### Table of mean nearest-neighbour distance and maximum zone-centre phonon frequency without LO shift, crystals that contain titanium

Calculations with SevenNet-0 in SevenNet 0.13.0 gave mean nearest-neighbour distance and maximum zone-centre phonon frequency without LO shift for 12 crystals that contain titanium. The results are listed below. The mean atomic mass follows directly from the formula. It was not calculated.

```
crystal        structure  mean nearest-neighbour distance (Å)  mean atomic mass (u)  max. phonon at Γ, no LO shift (cm⁻¹)
Ti4CN3              C2/m                               2.1237                    31                                 617.4
ZrTi2Pb3O9        P4/mmm                               2.1553                    64                                 727.5
Ti4TeSe3           P-6m2                               2.6222                    69                                 254.2
Ti2Mo2SiC3      P6_3/mmc                               2.1935                    44                                 583.0
Zr4TiN5             Immm                               2.2511                    48                                 503.7
TiSnH6             Fm-3m                               1.7923                    22                                2125.6
HfTi2VO8            C2/m                               1.9652                    38                                 738.9
TiSiO4            P6_3mc                               1.6620                    23                                1119.6
TiSiC2             P-4m2                               1.9434                    25                                 674.7
TiRhAs      half-Heusler                               2.5628                    75                                 198.0
Ca2TiRuO6           I4/m                               2.0612                    33                                 739.3
TiPt2               Cmmm                               2.7138                   146                                 228.8
```

Sorted by maximum zone-centre phonon frequency without LO shift, the crystals show a mostly falling mean nearest-neighbour distance. A crystal with a higher maximum zone-centre phonon frequency without LO shift usually has a smaller mean nearest-neighbour distance. Ca2TiRuO6 does not follow this. Its maximum zone-centre phonon frequency without LO shift is higher than that of TiSiC2, 739.3 cm⁻¹ against 674.7 cm⁻¹. Yet its mean nearest-neighbour distance is larger: 2.0612 Å against 1.9434 Å. TiSnH6 has the highest maximum zone-centre phonon frequency without LO shift in the table, 2125.6 cm⁻¹. The lowest maximum zone-centre phonon frequency without LO shift belongs to TiRhAs, with 198.0 cm⁻¹.